For 10 crystals of space group C2/m, the table gives the volume per atom, formation energy and density of states near the Fermi level. The values come from calculations with r2SCAN+rVV10, carried out in the unnamed code.

| crystal | volume per atom (Å³) | formation energy (eV/atom) | DOS within 0.2 eV of the Fermi level (states/eV per atom) |
|---|---|---|---|
| Zr2TiTe6 | 29.8 | −0.9737 | 0.288 |
| Ti2TaSe6 | 22.1 | −1.1841 | 0.409 |
| Ti2MoSe6 | 21.2 | −1.0141 | 0.550 |
| PtWSe2S2 | 20.6 | −0.3415 | 0.422 |
| TaPt2S6 | 20.1 | −0.6759 | 0.546 |
| TaMo2S6 | 19.0 | −1.0312 | 0.169 |
| PtMoS4 | 18.8 | −0.4937 | 0.499 |
| Al5Ag | 16.2 | 0.0354 | 0.352 |
| TaPt5 | 15.4 | −0.5674 | 0.612 |
| TaCu5 | 12.5 | 0.1095 | 0.356 |

The volume per atom ranges from 12.5 Å³ for TaCu5 to 29.8 Å³ for Zr2TiTe6. On the whole, the crystals with the higher formation energy are those with the smaller volume per atom. Zr2TiTe6 and TaMo2S6 form an exception. The formation energy of Zr2TiTe6 (−0.9737 eV/atom) is higher than that of TaMo2S6 (−1.0312 eV/atom). Even so, the volume per atom of Zr2TiTe6 (29.8 Å³) is larger than that of TaMo2S6 (19.0 Å³). For the 3 crystals that contain titanium, the mean volume per atom is 24.4 Å³. It is 17.5 Å³ for all other crystals.